### Ionisation energy, band gap and electron affinity for a set of films with (11-20) faces

Below are the ionisation energy, band gap and electron affinity of 11 films with (11-20) faces, all calculated in GPAW at the PBE level. Each structure was first relaxed with PBEsol.

```
crystal,crystal structure,film,ionisation energy (eV),band gap (eV),electron affinity (eV)
ScAlO3(11-20),R3c,10.1 Å,6.71,3.9,2.853
ZnS(11-20),wurtzite,5.7 Å,6.25,2.9,3.356
InAgTeS(11-20),R3m,4.0 Å,5.79,2.6,3.225
CdHgSeS(11-20),R3m,4.2 Å,5.54,1.7,3.824
GaInP2(11-20),R3m,6.0 Å,5.30,0.5,4.782
Al2PN(11-20),P3m1,6.9 Å,5.29,1.6,3.735
Ga2AsP(11-20),R3m,5.9 Å,5.17,0.3,4.894
GaInAs2(11-20),P3m1,8.3 Å,5.11,1.3,3.843
MgTiIn2N4(11-20),P-6m2,8.8 Å,4.40,0.4,3.993
BiSb3(11-20),R3m,6.6 Å,4.34,0.2,4.095
Sc2Al3B5N10(11-20),–,"7 Å, Sc at the surface",3.25,1.9,1.375
```

The ionisation energy mostly rises with the band gap: a larger band gap tends to come with a higher ionisation energy. The trend fails for Sc2Al3B5N10(11-20) against GaInP2(11-20). With the larger band gap (1.9 eV against 0.5 eV), Sc2Al3B5N10(11-20) has the lower ionisation energy (3.25 eV against 5.30 eV). The 3 crystals that contain nitrogen have a mean ionisation energy of 4.31 eV, the others one of 5.53 eV. Of all entries, ScAlO3(11-20) has the highest ionisation energy, at 6.71 eV, while Sc2Al3B5N10(11-20) has the lowest, at 3.25 eV.